# Computed outward shift of the neighbours, maximum shift of a host atom and defect formation energy for bismuth vacancies in crystals that contain tellurium

What follows is a set of 9 bismuth vacancies in crystals that contain tellurium, with the outward shift of the neighbours, maximum shift of a host atom and defect formation energy of each worked out by calculation with MACE-MPA-0+D3(BJ) in MACE.

```
crystal     crystal structure                                                                  defect  mean outward shift of neighbours (Å)  max. shift of a host atom (Å)  defect formation energy (eV)
Bi5SbTe5Se               P3m1                              Bi vacancy (site 1 of 5), cell of 35 atoms                                 -0.08                            0.2                         1.267
Bi6Te5Se                 P3m1                              Bi vacancy (site 6 of 6), cell of 35 atoms                                 -0.42                            0.4                         1.286
BiTe                    P-3m1                              Bi vacancy (site 2 of 3), cell of 35 atoms                                 -0.02                            0.2                         1.402
Bi3Te2Se                 P3m1                              Bi vacancy (site 3 of 6), cell of 35 atoms                                 -0.05                            0.2                         1.416
BiSbTe2Se                 R3m  Bi vacancy, +2.4% biaxial strain in the (0001) plane, cell of 34 atoms                                  0.01                            0.1                         1.689
InBi4SbTe9                 P1                              Bi vacancy (site 4 of 4), cell of 29 atoms                                 -0.05                            0.2                         1.780
Bi4Te3S3                 C2/m                              Bi vacancy (site 1 of 2), cell of 29 atoms                                  0.02                            0.2                         1.969
Bi4Te3Se3                  Pm                              Bi vacancy (site 3 of 8), cell of 39 atoms                                  0.07                            1.2                         2.203
BiTeI                    P3m1                                            Bi vacancy, cell of 26 atoms                                  0.00                            0.1                         2.446
```

The Bi vacancy in BiTeI has the highest defect formation energy in the table, 2.446 eV, and the Bi vacancy in Bi5SbTe5Se the lowest defect formation energy, 1.267 eV. The defect formation energy and the outward shift of the neighbours move together for most of these crystals, a higher defect formation energy generally coming with a larger outward shift of the neighbours. One pair that breaks the pattern is the Bi vacancy in BiTeI and the Bi vacancy in Bi4Te3S3. Although the Bi vacancy in BiTeI has a higher defect formation energy (2.446 eV, compared with 1.969 eV for the Bi vacancy in Bi4Te3S3), its outward shift of the neighbours is smaller (0.00 Å, compared with 0.02 Å). The Bi vacancy in Bi5SbTe5Se and the Bi vacancy in Bi6Te5Se have almost the same defect formation energy, 1.267 eV and 1.286 eV, yet their outward shift of the neighbours differs clearly: -0.08 Å against -0.42 Å. All defects considered are neutral. Their energies are given for atoms swapped with the pure elements.